Volume per atom, maximum zone-centre phonon frequency without LO shift and elastic constant C13 of crystals of space group P4/mmm that contain oxygen

Below are 9 crystals of space group P4/mmm that contain oxygen. For each one the table gives the volume per atom, maximum zone-centre phonon frequency without LO shift and elastic constant C13, as calculated with PET-OMat-S in UPET 0.3.1.

| crystal | volume per atom (Å³) | max. phonon at Γ, no LO shift (cm⁻¹) | C13 (GPa) |
|---|---|---|---|
| La2VAlO6 | 11.8 | 702.5 | 111 |
| La2AlCoO6 | 11.1 | 653.6 | 106 |
| BaFe2SnO6 | 12.3 | 562.4 | 104 |
| TaFePb2O6 | 13.2 | 703.1 | 98 |
| Sr2TiNbO6 | 13.0 | 626.4 | 92 |
| CsYZr2O6 | 14.4 | 775.3 | 81 |
| Ca2ScVO6 | 12.3 | 789.1 | 75 |
| K2ZrWO6 | 13.8 | 778.5 | 58 |
| PrVSO2 | 15.3 | 490.7 | 36 |

No clear pattern connects maximum zone-centre phonon frequency without LO shift with elastic constant C13 across the table. For maximum zone-centre phonon frequency without LO shift, the extremes are Ca2ScVO6 (789.1 cm⁻¹), with the highest value, and PrVSO2 (490.7 cm⁻¹), with the lowest value.